## Table of distance to the site's neighbours and change in volume per atom for point defects in crystals that contain barium

The distance to the site's neighbours and change in volume per atom of 9 point defects in crystals that contain barium are given in the table. All of them were obtained from calculations with r2SCAN in VASP.

| crystal | crystal structure | defect | mean distance to neighbours (Å) | change in volume (%) |
|---|---|---|---|---|
| BaIF | P4/nmm | 25% S | 3.93 | -1.95 |
| BaMoO3 | cubic perovskite | 12.5% K | 2.85 | -1.06 |
| BaZrO3 | cubic perovskite | 12.5% Ta | 2.02 | -0.95 |
| Ba2HfO4 | I4/mmm | Ta-doped, cell of 35 atoms | 2.03 | -0.57 |
| BaLaAuSi3 | Amm2 | As-doped, cell of 24 atoms | 2.63 | 0.43 |
| Ba3AsN | Pm-3m | 25% Te | 3.92 | 0.74 |
| BaPtSi3 | I4mm | Cs-doped, cell of 25 atoms | 3.41 | 1.07 |
| Ba2MgB2O6 | R-3m | 12.5% Si | 1.61 | 1.28 |
| BaClF | P4/nmm | I-doped, cell of 24 atoms | 3.43 | 3.50 |

Of the crystals in the table, I-doped BaClF has the largest change in volume per atom (3.50 %) and BaIF with 25% S the smallest change in volume per atom (-1.95 %). Knowing the distance to the site's neighbours of a crystal here tells you little about its change in volume per atom. Although BaIF with 25% S and Ba3AsN with 25% Te hardly differ in distance to the site's neighbours (3.93 Å, 3.92 Å), they differ clearly in change in volume per atom (-1.95 %, 0.74 %).